For 11 crystals that contain sulfur, the minimum direct gap, shear modulus and density given here were obtained from calculations with r2SCAN+rVV10, performed in VASP.

```
crystal   structure  minimum direct gap (eV)  shear modulus (GPa)  density (g/cm³)
SnS2          I-42d                      2.2                11.26            3.760
Mg2SeS        P-4m2                      3.4                19.07            2.747
Al4Se3S        P3m1                      2.8                19.30            3.235
SnS            Pnma                      1.3                21.34            5.076
HfSeS           R3m                      1.3                21.87            6.783
HfSnS4        P-3m1                      2.0                25.32            5.200
Hf2Se3S        P3m1                      1.6                25.38            7.086
ZrHfSeS3       P3m1                      1.6                25.98            5.300
MoSeS         P-3m1                      1.6                29.54            5.920
SnS2          Fd-3m                      1.5                31.57            4.381
WS2             R3m                      2.0                42.05            7.599
```

The shear modulus ranges from 11.26 GPa for SnS2 (I-42d) to 42.05 GPa for WS2. The shear modulus and the density vary largely in the same direction: a higher shear modulus usually coincides with a higher density. One deviation concerns SnS2 (Fd-3m) and HfSeS. The shear modulus is higher for SnS2 (Fd-3m), at 31.57 GPa against 21.87 GPa, but the density of SnS2 (Fd-3m), 4.381 g/cm³, is lower than that of HfSeS, 6.783 g/cm³.